Each of the 12 films with (001) faces in this table has its mean nearest-neighbour distance, ionisation energy, electron affinity and band gap from an r2SCAN calculation run in the unnamed plane-wave code.

| crystal | crystal structure | film | mean nearest-neighbour distance (Å) | ionisation energy (eV) | electron affinity (eV) | band gap (eV) |
|---|---|---|---|---|---|---|
| ZrO2(001) | Pnma | 14.5 Å | 1.997 | 6.40 | 2.02 | 4.382 |
| ZnMoO4(001) | P2/c | 4.9 Å | 1.788 | 8.14 | 4.46 | 3.679 |
| WPbO4(001) | I4_1/a | 14.9 Å | 1.914 | 7.40 | 3.84 | 3.563 |
| SiO2(001) | rutile | 8.1 Å | 1.687 | 7.08 | 3.66 | 3.426 |
| NbGaO4(001) | P2/c | 12.4 Å | 1.895 | 7.14 | 4.03 | 3.108 |
| Ca2PN3(001) | Cmce | 11.2 Å | 1.878 | 4.24 | 1.31 | 2.928 |
| Ga2O3(001) | C2/m | 16.9 Å | 1.847 | 7.06 | 5.31 | 1.751 |
| Ba2CuP2O8(001) | C2/m | 13.2 Å | 1.734 | 5.44 | 4.04 | 1.398 |
| Sr2NF(001) | Fd-3m | 10.6 Å | 2.544 | 2.50 | 1.35 | 1.145 |
| Ag2CO3(001) | P2_1/m | 14.8 Å | 1.576 | 6.48 | 5.35 | 1.123 |
| Li9Bi2Sb(001) | Immm | 7.0 Å | 2.742 | 4.23 | 3.37 | 0.861 |
| YSc2N3(001) | Immm | 9.8 Å | 2.158 | 3.75 | 3.22 | 0.526 |

Ca2PN3(001) has the smallest electron affinity in the set, 1.31 eV, while that of Ag2CO3(001) is the largest, at 5.35 eV. In most rows, mean nearest-neighbour distance and electron affinity pull in opposite directions: a larger mean nearest-neighbour distance usually comes with a smaller electron affinity. One pair that goes against it is Li9Bi2Sb(001) and Ca2PN3(001). Although Li9Bi2Sb(001) has the larger mean nearest-neighbour distance, 2.742 Å compared with 1.878 Å, its electron affinity of 3.37 eV is larger than the 1.31 eV of Ca2PN3(001). Averaged over the 3 crystals that contain nitrogen, the electron affinity comes to 1.96 eV. For the others it is 4.01 eV. Ca2PN3(001) and Ga2O3(001) have nearly the same mean nearest-neighbour distance, 1.878 Å and 1.847 Å, yet their electron affinities differ clearly: 1.31 eV against 5.31 eV.